Change in volume per atom and distance to the site's neighbours in a set of point defects in crystals that contain iron

The table below lists the change in volume per atom and distance to the site's neighbours of 7 point defects in crystals that contain iron, as calculated with SevenNet-0 in SevenNet.

| crystal | crystal structure | defect | change in volume (%) | mean distance to neighbours (Å) |
|---|---|---|---|---|
| FeSb | Cmcm | P-doped, cell of 32 atoms | -1.65 | 2.20 |
| LiFeP | P4/nmm | 12.5% Cr | 0.18 | 2.26 |
| Al2FeB6 | R-3m | 6.25% Ge | 1.20 | 2.41 |
| FeNi | C2 | 5.56% Co | -0.24 | 2.50 |
| FeCo | R-3m | Cu-doped, cell of 32 atoms | -0.96 | 2.52 |
| HfFe2 | cubic Laves | 12.5% Zr | 0.30 | 2.95 |
| ThFe3 | R-3m | 16.7% Hf | -2.48 | 3.03 |

No clear relation between the distance to the site's neighbours and the change in volume per atom appears in this table. The distance to the site's neighbours is largest for ThFe3 with 16.7% Hf, with 3.03 Å, and smallest for P-doped FeSb, with 2.20 Å.